## Computed distance to the site's neighbours, change in volume per atom and substitution energy for aluminium-doped crystals

Here we have 8 aluminium-doped crystals, and for each one the table lists the distance to the site's neighbours, change in volume per atom and substitution energy, all calculated with PET-MAD-S 1.6 in UPET 0.3.1.

| crystal | crystal structure | defect | mean distance to neighbours (Å) | change in volume (%) | substitution energy (eV) |
|---|---|---|---|---|---|
| WB3 | R-3m | Al-doped, cell of 32 atoms | 1.9794 | 3.1 | 3.967 |
| GaBAs2 | R3m | Al-doped, cell of 28 atoms | 2.3652 | 0.2 | -0.149 |
| YNi2Si2 | I4/mmm | Al-doped, cell of 25 atoms | 2.3854 | 1.0 | 0.754 |
| Si3Ge5 | R3m | Al-doped, cell of 32 atoms | 2.4263 | 0.8 | 0.082 |
| In2HgSe4 | I-4 | Al-doped, cell of 35 atoms | 2.4276 | -0.8 | -1.737 |
| Si3Ge2 | C2/m | Al-doped, cell of 30 atoms | 2.4348 | 0.9 | 0.280 |
| Cu | fcc | Al-doped, cell of 27 atoms | 2.5427 | 1.0 | -0.655 |
| Ti3Ga | P6_3/mmc | Al-doped, cell of 24 atoms | 2.8384 | 0.4 | 0.220 |

Nothing in the table has a substitution energy above that of Al-doped WB3, 3.967 eV, or below that of Al-doped In2HgSe4, -1.737 eV. Broadly, crystals with a higher substitution energy also have a larger change in volume per atom, though not every pair follows this. Take Al-doped Ti3Ga and Al-doped Cu, though. The substitution energy of Al-doped Ti3Ga is higher, 0.220 eV to -0.655 eV, but its change in volume per atom, at 0.4 %, is smaller than the 1.0 % of Al-doped Cu.

Energies of the defects are for atoms exchanged with the pure elements, and the defects are neutral.